# Crystals that contain molybdenum and their density, formation energy and mean nearest-neighbour distance

We calculated the density, formation energy and mean nearest-neighbour distance of 11 crystals that contain molybdenum at the r2SCAN level with VASP. The values are listed in the table below. The mean atomic mass is fixed by the chemical formula and is therefore not a result of the calculations.

```
crystal	structure	mean atomic mass (u)	density (g/cm³)	formation energy (eV/atom)	mean nearest-neighbour distance (Å)
TiNb2Mo3N6	P3m1	50	8.20	-0.9357	2.1739
ZrNbMo2N4	P4/mmm	54	8.33	-0.8664	2.1810
Hf2TiMoO8	Pmm2	52	8.34	-3.2075	2.0063
ZrHfMo2Si2	Pmc2_1	86	8.61	-0.7525	2.5884
TlMo2BiO6	Pmm2	70	8.84	-1.6127	2.1046
HfNbCr2Mo4	P4/mmm	95	10.29	0.1598	2.7016
HfMoC2	P-3m1	75	10.45	-0.2294	2.2627
HfMo2N3	C2/m	69	10.76	-0.8918	2.1876
W3Mo5	Cmm2	129	13.54	0.0058	2.7339
TaMo	CsCl type	138	13.79	-0.1920	2.7875
Ta2W4Mo	R-3m	170	17.24	-0.1241	2.7337
```

Crystals with a larger mean nearest-neighbour distance generally also have a higher formation energy, although the trend is not without exceptions. TaMo and HfNbCr2Mo4 depart from this trend: TaMo has the larger mean nearest-neighbour distance (2.7875 Å against 2.7016 Å), yet its formation energy is lower (-0.1920 eV/atom against 0.1598 eV/atom).